### A table of band gaps for crystals that contain germanium

We calculated the band gaps of 8 crystals that contain germanium with PBE0 in the unnamed code and list the results below. Unlike the other columns, the mean atomic mass comes from the formula, not from the calculations.

| crystal | structure | mean atomic mass (u) | band gap (eV) |
|---|---|---|---|
| CdGeAs2 | I-42d | 83.72 | 0.99 |
| GeTe | R3m | 100.11 | 1.25 |
| GaGeTe | R-3m | 89.98 | 1.52 |
| SiGe | wurtzite | 50.36 | 1.62 |
| Si5Ge | P3m1 | 35.51 | 1.85 |
| GeS2 | P4_2/nmc | 45.58 | 2.98 |
| GeSe2 | I-42d | 76.86 | 3.23 |
| GeS2 | I-42d | 45.58 | 4.49 |

At the top of the band gap scale stands GeS2 (I-42d) with 4.49 eV, at the bottom CdGeAs2 with 0.99 eV. Ordered by band gap, the crystals fall roughly into the reverse order of mean atomic mass. Compared with Si5Ge, GeSe2 has a larger band gap (3.23 eV against 1.85 eV) but a higher mean atomic mass (76.86 u against 35.51 u), contrary to the trend.